Computed net spin moments per atom of selected crystals that contain zirconium

Table contents: net spin moments per atom of 16 crystals that contain zirconium, from r2SCAN calculations performed with VASP. The calculations used structures relaxed at the PBEsol level. Mean atomic mass is determined by the formula and was not computed.

```
crystal             mean atomic mass (u)  net moment per atom (μB)
KZr2TiO6 (Amm2)                     36.5                     0.098
EuZrCl2O2 (P4mm)                    57.7                     1.159
Zr5VN6 (C2/m)                       49.3                     0.170
Zr2VN3 (I4/mmm)                     45.9                     0.362
ZrTiCu2 (P4mm)                      66.5                     0.445
ZrTi2MnO6 (R3)                      33.8                     0.595
ZrHfVS6 (P3m1)                      57.0                     0.202
Zr2VN3 (Immm)                       45.9                     0.331
Zr3V (Fm-3m)                        81.2                     0.255
Zr4Cr3N7 (C2/m)                     44.2                     0.571
ZrVN2 (Imm2)                        42.5                     0.248
Zr2TiNbO8 (C2/m)                    37.6                     0.084
ZrFe2Sn2 (I4/mmm)                   88.1                     1.104
Zr2Hf3CrN6 (P2/m)                   71.2                     0.179
Sr2ZrRuO6 (I4/m)                    46.4                     0.200
SrZrFe2O6 (P4/mmm)                  38.7                     0.590
```

The net spin moment per atom of EuZrCl2O2, 1.159 μB, is the maximum of the set. The minimum, 0.084 μB, belongs to Zr2TiNbO8. Within this table, mean atomic mass does not follow net spin moment per atom in any evident way. The synthesisability of these crystals is outside the scope of such calculations. Some have not been prepared and are known only theoretically.